# Films with (10-10) faces: mean nearest-neighbour distance and surface energy

The table below lists the mean nearest-neighbour distance and surface energy of 9 films with (10-10) faces, calculated with LDA in GPAW 26.7.0.

```json
[
  {"crystal": "YMgGa(10-10)", "crystal structure": "P-62m", "film": "12.3 Å", "mean nearest-neighbour distance (Å)": 2.808, "surface energy (J/m²)": 1.520},
  {"crystal": "ScRuGe(10-10)", "crystal structure": "P-62m", "film": "17.8 Å", "mean nearest-neighbour distance (Å)": 2.545, "surface energy (J/m²)": 2.329},
  {"crystal": "CdSe(10-10)", "crystal structure": "wurtzite", "film": "3.7 Å", "mean nearest-neighbour distance (Å)": 2.529, "surface energy (J/m²)": 0.352},
  {"crystal": "AlP(10-10)", "crystal structure": "wurtzite", "film": "13.4 Å", "mean nearest-neighbour distance (Å)": 2.319, "surface energy (J/m²)": 0.959},
  {"crystal": "LiFeS2(10-10)", "crystal structure": "P-3m1", "film": "8.7 Å", "mean nearest-neighbour distance (Å)": 2.252, "surface energy (J/m²)": 0.777},
  {"crystal": "ZnS(10-10)", "crystal structure": "wurtzite", "film": "13.0 Å", "mean nearest-neighbour distance (Å)": 2.248, "surface energy (J/m²)": 0.598},
  {"crystal": "NbSiC2(10-10)", "crystal structure": "P6_3mc", "film": "5.5 Å", "mean nearest-neighbour distance (Å)": 1.870, "surface energy (J/m²)": 1.901},
  {"crystal": "CuO(10-10)", "crystal structure": "wurtzite", "film": "10.8 Å", "mean nearest-neighbour distance (Å)": 1.862, "surface energy (J/m²)": 0.745},
  {"crystal": "RbC8(10-10)", "crystal structure": "P6/mmm", "film": "12.8 Å", "mean nearest-neighbour distance (Å)": 1.592, "surface energy (J/m²)": 3.041}
]
```

For the crystals considered here, the surface energy and the mean nearest-neighbour distance vary largely independently of each other. Among the entries, RbC8(10-10) has the highest surface energy, at 3.041 J/m², and CdSe(10-10) has the lowest surface energy, at 0.352 J/m².